**Films that contain silicon compared by minimum direct gap, electron affinity and ionisation energy**

Each row of the table belongs to one of 7 films that contain silicon and gives minimum direct gap, electron affinity and ionisation energy, calculated with optB88-vdW in CP2K 2026.2. The crystal structures were relaxed beforehand with another method, PBEsol.

```
crystal,crystal structure,film,minimum direct gap (eV),electron affinity (eV),ionisation energy (eV)
Al2Si2O7(001),C2/c,8.8 Å,4.9,2.345,7.182
SiGe2Sn(11-20),R3m,"4.1 Å, H-capped",2.1,2.883,4.861
Si3N4(0001),P6_3/m,7.3 Å,1.9,4.133,6.028
SiGe(110),zinc blende,"7.8 Å, H-capped",1.5,3.380,4.863
Si2GeC(010),Cm,3.4 Å,1.0,3.971,4.886
Si2Ge(100),C2/m,"17.5 Å, H-capped",1.0,3.880,4.784
TiPdSi2(010),Pmc2_1,4.8 Å,0.2,4.617,4.815
```

With 4.9 eV, Al2Si2O7(001) has the largest minimum direct gap in the table, while TiPdSi2(010) has the smallest, 0.2 eV. The electron affinity and the minimum direct gap tend to move in opposite directions: a crystal whose electron affinity is larger usually has a smaller minimum direct gap. Against the trend, the minimum direct gap of Si3N4(0001) (1.9 eV) is larger than that of Si2Ge(100) (1.0 eV), even though the electron affinity of Si3N4(0001) is larger, 4.133 eV against 3.880 eV.